**Computed density of states near the Fermi level and minimum optical phonon frequency of crystals that contain nickel**

Each row is one of 12 crystals that contain nickel. The columns give the density of states near the Fermi level and minimum optical phonon frequency. These are calculated values, obtained with AM05 in VASP.

```
crystal      structure  DOS within 0.2 eV of the Fermi level (states/eV per atom)  min. optical phonon at Γ (cm⁻¹)
NiSi2         fluorite                                                      0.297                           316.36
TiNiSb    half-Heusler                                                      1.227                           215.06
MnNiSb    half-Heusler                                                      0.247                           186.58
FeNiSb    half-Heusler                                                      1.870                           169.66
NbNi2Si2        I4/mmm                                                      0.586                           166.27
Zn2NiCu           Pmmm                                                      0.391                           142.36
TaNi2Si2        I4/mmm                                                      0.490                           139.62
TiAlNiCu         F-43m                                                      0.503                           137.46
NiS          NiAs type                                                      0.620                            98.20
ThNi2      cubic Laves                                                      0.966                            93.23
Ga2NiPt         P4/mmm                                                      0.456                            74.28
ThNi2Ge2        I4/mmm                                                      0.554                            49.42
```

The highest minimum optical phonon frequency belongs to NiSi2 (316.36 cm⁻¹). The lowest minimum optical phonon frequency belongs to ThNi2Ge2 (49.42 cm⁻¹). The density of states near the Fermi level does not follow the minimum optical phonon frequency in any clear way in these data. 3 crystals in the table contain silicon. Their mean minimum optical phonon frequency is 207.42 cm⁻¹, against 129.58 cm⁻¹ for the rest.